The table below lists the density, minimum optical phonon frequency and minimum direct gap of 6 crystals that contain tin, all calculated with rVV10 in the unnamed code.

```
crystal,structure,density (g/cm³),min. optical phonon at Γ (cm⁻¹),minimum direct gap (eV)
NbSn2BiO6,Pmm2,6.19,-167.3,1.7
TaSn2BiO6,Pmm2,7.07,-165.1,1.6
CdSnBr4,P4/nmm,4.57,-53.9,0.5
SnS2,P6_3mc,4.28,28.5,1.2
MgSn3O4,P4mm,5.03,32.7,1.8
Sn4Te2SeS,Pm,5.59,21.9,0.8
```

If you compare two crystals from the table, the one with the higher minimum optical phonon frequency usually has the lower density. Compare TaSn2BiO6 with NbSn2BiO6. Although TaSn2BiO6 has a higher minimum optical phonon frequency (−165.1 cm⁻¹ versus −167.3 cm⁻¹), its density is higher (7.07 g/cm³ versus 6.19 g/cm³).

If we split the table into the 3 crystals that contain oxygen and the rest, the mean density comes out at 6.10 g/cm³ and 4.81 g/cm³ respectively. The density spans the range from 4.28 g/cm³ for SnS2 to 7.07 g/cm³ for TaSn2BiO6. When reading the phonon frequencies below, treat any negative entry as an imaginary frequency, which tells us that the structure is not stable as it stands.